# Calculated effective electron mass and band gap for crystals that contain nitrogen

The table gives effective electron mass and band gap of 16 crystals that contain nitrogen. These are calculated values, obtained with GLLB-SC in GPAW 26.7.0. Structures were not relaxed in these runs. They had been relaxed earlier with r2SCAN. The mean atomic mass is not a calculated result. It follows from the formula.

\begin{tabular}{lrrrr}
\hline
crystal & structure & electron mass (mₑ) & band gap (eV) & mean atomic mass (u) \\
\hline
GaB3N4 & P-43m & 0.50 & 5.884 & 20 \\
Sc3AlN4 & C2/m & 0.38 & 1.653 & 27 \\
Ca2NCl & R-3m & 0.63 & 4.870 & 32 \\
Zr2CN4 & P-3m1 & 0.74 & 3.757 & 36 \\
Ga7BN8 & Pm & 0.23 & 3.591 & 38 \\
Zn2SiSnN4 & Pc & 0.22 & 2.833 & 42 \\
Si2GeSn3N8 & Pm & 0.27 & 2.709 & 43 \\
HfGe5N8 & R-3m & 0.18 & 1.996 & 47 \\
CaSnN2 & R-3m & 0.34 & 1.405 & 47 \\
Zn2GeSnN4 & Pc & 0.14 & 1.854 & 47 \\
Hf3Si3N8 & P-6 & 0.45 & 4.376 & 52 \\
ZnSnN2 & Pna2\_1 & 0.08 & 0.900 & 53 \\
HfGe2N4 & spinel & 0.82 & 4.146 & 54 \\
YGaIn2N4 & Pm & 0.16 & 1.669 & 56 \\
Sn3N4 & I-43d & 0.12 & 1.133 & 59 \\
Hf5GeN8 & R-3m & 0.33 & 1.951 & 77 \\
\hline
\end{tabular}

In most cases, a larger effective electron mass goes with a larger band gap. Compare Sc3AlN4 and Zn2SiSnN4. Effective electron mass: 0.38 mₑ and 0.22 mₑ. Band gap: 1.653 eV and 2.833 eV. So Sc3AlN4 has the larger effective electron mass but the smaller band gap.

CaSnN2 and HfGe5N8 are another exception. CaSnN2 has the larger effective electron mass (0.34 mₑ against 0.18 mₑ), but its band gap is smaller (1.405 eV against 1.996 eV). Grouped by whether they contain zinc: mean effective electron mass is 0.15 mₑ for the 3 that do and 0.40 mₑ for those that do not. HfGe2N4 has the largest effective electron mass in the table, at 0.82 mₑ. ZnSnN2 has the smallest, at 0.08 mₑ.